Crystals with the Heusler structure: computed density, mean nearest-neighbour distance, density of states near the Fermi level and Fermi velocity

Calculations with LDA, carried out in GPAW 26.7.0, give the density, mean nearest-neighbour distance, density of states near the Fermi level and Fermi velocity of the 12 crystals with the Heusler structure listed below.

```
crystal  density (g/cm³)  mean nearest-neighbour distance (Å)  DOS within 0.2 eV of the Fermi level (states/eV per atom)  mean Fermi velocity (×10⁵ m/s)
MgCdAg2              8.6                                2.808                                                        0.3                          13.831
Li2AuBi             10.3                                2.804                                                        0.3                          10.869
TiAlAu2             12.2                                2.743                                                        0.6                           4.282
LiPd2Sn              9.5                                2.681                                                        0.4                           8.766
RuWMo2              13.5                                2.673                                                        1.2                           3.757
ScGaCu2              7.3                                2.612                                                        0.3                           6.220
LiAl2Pd              5.2                                2.597                                                        0.2                          10.751
ZrAlNi2              7.3                                2.596                                                        0.8                           3.573
Ga2CuIr             12.3                                2.585                                                        0.4                           7.915
MnCrGe2              8.5                                2.516                                                        0.8                           3.068
GaFeCo2              9.3                                2.420                                                        0.4                           4.634
LiCo2Ge              7.9                                2.376                                                        0.6                           3.559
```

The mean nearest-neighbour distance spans from 2.376 Å for LiCo2Ge up to 2.808 Å for MgCdAg2. On the whole, a higher Fermi velocity goes with a larger mean nearest-neighbour distance in this table. An exception to the tendency is found in LiAl2Pd and TiAlAu2, where the Fermi velocity is higher for LiAl2Pd (10.751 ×10⁵ m/s versus 4.282 ×10⁵ m/s) while the mean nearest-neighbour distance of LiAl2Pd is smaller (2.597 Å versus 2.743 Å).